Calculated change in volume per atom and distance to the site's neighbours for point defects in crystals that contain molybdenum

I ran PBE+D3(BJ) calculations in GPAW for 8 point defects in crystals that contain molybdenum and collected their change in volume per atom and distance to the site's neighbours in the table below.

| crystal | crystal structure | defect | change in volume (%) | mean distance to neighbours (Å) |
|---|---|---|---|---|
| MoSe2 | P6_3/mmc | Bi-doped, −3% biaxial strain in the (0001) plane, cell of 24 atoms | 2.368 | 2.774 |
| Ta2Mo2SeS7 | P3m1 | Br-doped, cell of 36 atoms | 0.737 | 2.641 |
| TaMoSeS3 | P3m1 | 8.33% As | -0.138 | 2.534 |
| Mo2TeSe2S | P3m1 | Sb-doped, +1.6% biaxial strain in the (0001) plane, cell of 24 atoms | -0.312 | 2.778 |
| WMoSe2S2 | P3m1 | 25% Cl | -0.815 | 2.577 |
| NbW2MoSe8 | Pmm2 | P-doped, cell of 24 atoms | -1.146 | 2.422 |
| W3MoSe6S2 | P3m1 | 16.7% As | -1.267 | 2.585 |
| NbMoSe4 | P-6m2 | 25% As | -3.204 | 2.646 |

I get the largest distance to the site's neighbours for Sb-doped Mo2TeSe2S, at 2.778 Å, and the smallest distance to the site's neighbours for P-doped NbW2MoSe8, at 2.422 Å. Set side by side, the changes in volume per atom and distances to the site's neighbours of these crystals show no clear pattern.